### Formation energy, density and mean nearest-neighbour distance computed for crystals that contain palladium

For 7 crystals that contain palladium, the table reports formation energy, density and mean nearest-neighbour distance as obtained from calculations with rMS-RPBEl. These calculations were carried out in VASP 6.6.1. The mean atomic mass is not a calculated result. It follows directly from the chemical formula.

| crystal | structure | formation energy (eV/atom) | density (g/cm³) | mean atomic mass (u) | mean nearest-neighbour distance (Å) |
|---|---|---|---|---|---|
| Zr3Al3Cu2Pd | P-62m | -0.615 | 6.38 | 65 | 2.6220 |
| PdSi | Pnma | -0.563 | 7.61 | 67 | 2.4400 |
| PdSe2 | Pa-3 | -0.147 | 7.30 | 88 | 2.4837 |
| PdPtSi2 | Pmn2_1 | -0.637 | 10.03 | 89 | 2.4283 |
| PdPtSe4 | P2_1/c | -0.102 | 8.70 | 103 | 2.5460 |
| In4NiPd | P4/mmm | -0.282 | 8.31 | 104 | 2.7030 |
| Ag3Pd | Cu3Au type | -0.042 | 10.78 | 108 | 2.8613 |

Across the table, the density is highest for Ag3Pd and lowest for Zr3Al3Cu2Pd. The two values are 10.78 g/cm³ and 6.38 g/cm³. The data show a tendency for the mean atomic mass and the density to move together. A crystal with a higher mean atomic mass mostly has a higher density. In4NiPd runs against this tendency when compared with PdPtSi2. Its mean atomic mass is higher, with 104 u as opposed to 89 u. Its density, however, is lower, with 8.31 g/cm³ as opposed to 10.03 g/cm³. In4NiPd is less dense than PdPtSi2 despite its heavier atoms. The explanation lies entirely in atomic volume. The volume per atom is 20.804 Å³ for In4NiPd and 14.804 Å³ for PdPtSi2.